We ran r2SCAN in VASP on 10 point defects in crystals that contain sulfur. What came out is the maximum shift of a host atom and gap between filled and empty levels you see in the table.

| crystal | crystal structure | defect | max. shift of a host atom (Å) | gap between filled and empty levels (eV) |
|---|---|---|---|---|
| HfSiS | P4/nmm | Si interstitial, cell of 25 atoms | 0.28 | 0.000 |
| Cu2ZnSnS4 | I-4 | Cu-on-Zn antisite, cell of 32 atoms | 0.05 | 0.000 |
| CdHgS2 | P-4m2 | Hg vacancy, cell of 31 atoms | 0.18 | 0.000 |
| RuS2 | Pa-3 | S-on-Ru antisite, cell of 24 atoms | 0.16 | 0.000 |
| PbS | rock salt | S-on-Pb antisite, cell of 32 atoms | 0.28 | 0.076 |
| ZnAl2S4 | spinel | O interstitial, cell of 29 atoms | 0.70 | 2.298 |
| ReTeS | F-43m | Re-on-S antisite, cell of 24 atoms | 0.10 | 0.000 |
| ZnHgS2 | R3m | O interstitial, cell of 29 atoms | 0.59 | 0.864 |
| HgPbS2 | R3m | Hg-on-Pb antisite, cell of 28 atoms | 0.38 | 1.145 |
| KPt2S3 | R-3m | Pt interstitial, cell of 25 atoms | 0.47 | 1.030 |

- Now compare the maximum shift of a host atom with the gap between filled and empty levels. A larger maximum shift of a host atom mostly comes with a larger gap between filled and empty levels.
- But look at the O interstitial in ZnHgS2 and the Hg-on-Pb antisite in HgPbS2. The O interstitial in ZnHgS2 has the larger maximum shift of a host atom, 0.59 Å against 0.38 Å. Yet its gap between filled and empty levels is smaller: 0.864 eV against 1.145 eV.
- Which crystal has the largest maximum shift of a host atom? That's the O interstitial in ZnAl2S4, at 0.70 Å. The smallest belongs to the Cu-on-Zn antisite in Cu2ZnSnS4, at 0.05 Å.